# Computed ionisation energy, minimum direct gap and electron affinity of films with (11-20) faces

Each row is one of 11 films with (11-20) faces. The columns hold the ionisation energy, minimum direct gap and electron affinity. We calculated them in VASP with PBE. The geometry of each crystal was relaxed earlier, using PBEsol.

```
crystal          crystal structure                    film  ionisation energy (eV)  minimum direct gap (eV)  electron affinity (eV)
GaAlAs2(11-20)                 R3m                  10.1 Å                     5.1                     1.11                   4.365
MgZnPI(11-20)                 P3m1                   8.5 Å                     5.6                     1.74                   3.913
Al2GaP3(11-20)                P3m1                   3.9 Å                     5.9                     2.22                   3.776
Al2GaAs3(11-20)               P3m1                   8.0 Å                     5.2                     1.40                   4.162
Zn2SeS(11-20)                  R3m                   3.9 Å                     5.9                     2.66                   3.221
AgBr(11-20)               wurtzite                  13.1 Å                     6.1                     1.56                   4.555
ZnSiN2(11-20)                 R-3m                   8.5 Å                     5.3                     1.31                   3.942
AlBN2(11-20)                     –  8 Å, Al at the surface                     5.0                     2.54                   2.565
SiGe(11-20)                   P3m1         3.9 Å, H-capped                     5.0                     2.14                   2.848
GeSnTeS(11-20)                 R3m                   4.2 Å                     4.8                     1.33                   3.761
AlInSbAs(11-20)               P3m1                  13.0 Å                     4.9                     0.82                   4.057
```

Of all crystals here, AgBr(11-20) has the largest electron affinity: 4.555 eV. AlBN2(11-20) has the smallest electron affinity: 2.565 eV. In most cases a larger electron affinity goes with a smaller minimum direct gap. AgBr(11-20) and ZnSiN2(11-20) break the pattern. AgBr(11-20) has the larger electron affinity, at 4.555 eV against 3.942 eV. Its minimum direct gap, 1.56 eV, is larger than the 1.31 eV of ZnSiN2(11-20). Among the crystals that contain arsenic, 3 in all, the mean electron affinity is 4.195 eV. Among the others it is 3.573 eV.